**Calculated transverse speed of sound, Poisson's ratio, shear modulus and elastic constant C12 for crystals of space group Fm-3m**

I ran PBEsol calculations in VASP 6.6.1 for 6 crystals of space group Fm-3m and collected their transverse speed of sound, Poisson's ratio, shear modulus and elastic constant C12 in the table below.

```
crystal	transverse speed of sound (km/s)	Poisson's ratio	shear modulus (GPa)	C12 (GPa)
TiIr7	3.4	0.2356	231	247
Ba2TiTaO6	3.8	0.2520	107	105
Cs2AgBiCl6	1.5	0.3498	10	21
ZnWPb2O6	2.2	0.3549	50	127
AuPt7	1.8	0.3891	66	247
Au7W	1.1	0.4463	21	186
```

Of all entries, TiIr7 shows the highest shear modulus (231 GPa), while Cs2AgBiCl6 shows the lowest shear modulus (10 GPa). Crystals with a higher shear modulus tend to have a higher transverse speed of sound as well, though not in every case. An example against the trend: TiIr7 has a higher shear modulus than Ba2TiTaO6, 231 GPa compared with 107 GPa, and still a lower transverse speed of sound, 3.4 km/s compared with 3.8 km/s.